## Summary of elastic constant C13, elastic constant C12 and Poisson's ratio across crystals of space group P6_3mc

Below are elastic constant C13, elastic constant C12 and Poisson's ratio of 16 crystals of space group P6_3mc. All values come from PBEsol calculations run in the unnamed plane-wave code.

```
crystal     C13 (GPa)  C12 (GPa)  Poisson's ratio
LiLaGe          34.49      32.27             0.22
Zr2Mo2SiC3     169.00     148.46             0.25
YGaCO           98.81      81.67             0.25
LaCdGe          50.37      47.01             0.25
KSnSb           14.72      14.74             0.25
HfNiGe          96.01     124.79             0.26
Ga2InP3         36.97      49.54             0.26
ScAlAu          66.84      93.39             0.27
AlGaInAs3       31.93      44.58             0.28
YScCO           99.54      91.45             0.30
LaAuSi          71.15      75.83             0.30
Mg2Pd3O8        91.70     134.05             0.33
ScCdGe          55.98      84.20             0.34
TiRuWC         163.21     201.87             0.35
HfSiC2         125.47      98.21             0.35
MgZn2O3        100.89     115.96             0.36
```

In most cases a higher elastic constant C12 comes with a higher elastic constant C13. ScAlAu and YGaCO run against this: ScAlAu has the higher elastic constant C12 (93.39 GPa against 81.67 GPa), yet its elastic constant C13 is lower, 66.84 GPa against 98.81 GPa. The mean elastic constant C13 is 131.21 GPa among the 5 crystals that contain carbon and 59.19 GPa among the rest.